The lattice parameter a and density given below for 15 crystals with the fcc structure come from calculations with revPBE in VASP 6.6.1.

| crystal | a (Å) | density (g/cm³) |
|---|---|---|
| Rh | 3.85 | 12.02 |
| Ge | 4.30 | 6.05 |
| La | 5.37 | 5.95 |
| Sc | 4.67 | 2.93 |
| Ti | 4.14 | 4.48 |
| Re | 3.92 | 20.48 |
| Ir | 3.89 | 21.77 |
| Cu | 3.67 | 8.57 |
| Mn | 3.52 | 8.36 |
| Se | 4.37 | 6.29 |
| Ba | 6.50 | 3.31 |
| C | 3.10 | 2.68 |
| Hf | 4.51 | 12.95 |
| Lu | 4.95 | 9.59 |
| Au | 4.18 | 17.90 |

Of all the crystals listed, Ir has the highest density (21.77 g/cm³) and C the lowest (2.68 g/cm³). Sorting the crystals by lattice parameter a gives no clear ordering of the density. Although the lattice parameter a is almost identical for Rh (3.85 Å) and Ir (3.89 Å), the density is 12.02 g/cm³ for the former and 21.77 g/cm³ for the latter.